Below are 7 crystals of space group P-1. The density and volume per atom shown for them are SevenNet-0 results from SevenNet.

```
crystal,density (g/cm³),volume per atom (Å³)
MgGe2O5,4.914,10.54
MnCuO2,5.139,12.16
Ta2NbMoO8,7.582,12.39
MgAs2H4O8,2.700,12.55
Sr5P3O12,4.602,13.04
CaZrC4,3.727,13.32
Na4TiO4,2.588,14.53
```

In the table, Na4TiO4 has the largest volume per atom. That value is 14.53 Å³. At the other end sits MgGe2O5, with 10.54 Å³. Put the volume per atom next to the density. Where the volume per atom is larger, the density is mostly lower. Not every pair follows this. For Ta2NbMoO8, the volume per atom is 12.39 Å³, above the 10.54 Å³ of MgGe2O5. But the density of Ta2NbMoO8 is 7.582 g/cm³, which is higher than the 4.914 g/cm³ of MgGe2O5. Density is mean atomic mass over volume per atom. Ta2NbMoO8 has the larger volume per atom. But its mean atomic mass is 56.56 u, against 31.20 u for MgGe2O5. That difference is big enough to make Ta2NbMoO8 denser than MgGe2O5.